# Values of maximum shift of a host atom and defect formation energy for a set of point defects in crystals that contain arsenic

The table lists maximum shift of a host atom and defect formation energy for 6 point defects in crystals that contain arsenic. I calculated every value with PBE, running VASP 6.6.1.

| crystal | crystal structure | defect | max. shift of a host atom (Å) | defect formation energy (eV) |
|---|---|---|---|---|
| GaIn2As2P | P3m1 | Ga-on-In antisite (next to 4 As), cell of 24 atoms | 0.2 | −0.3 |
| AlGaAsN | P3m1 | As vacancy (next to 1 Al and 3 Ga), cell of 31 atoms | 0.4 | 1.2 |
| AlGa5As2P4 | P3m1 | Ga-on-P antisite (site 4 of 4), cell of 36 atoms | 0.1 | 1.4 |
| Ga2In2As3P | Pmm2 | In-on-P antisite, cell of 32 atoms | 0.3 | 2.0 |
| AlGa3As2N2 | P3m1 | As interstitial, cell of 33 atoms | 1.1 | 2.3 |
| Ga3As2P | P3m1 | As interstitial, cell of 37 atoms | 1.4 | 3.0 |

There is a tendency for a higher defect formation energy to come with a larger maximum shift of a host atom. Against this, the Ga-on-P antisite in AlGa5As2P4 has a higher defect formation energy than the Ga-on-In antisite in GaIn2As2P (1.4 eV against −0.3 eV), while its maximum shift of a host atom is smaller: 0.1 Å against 0.2 Å. Looking at defect formation energy, the As interstitial in Ga3As2P comes out highest at 3.0 eV and the Ga-on-In antisite in GaIn2As2P lowest at −0.3 eV.

These are neutral defects. The energies assume the atoms are exchanged with the pure elements.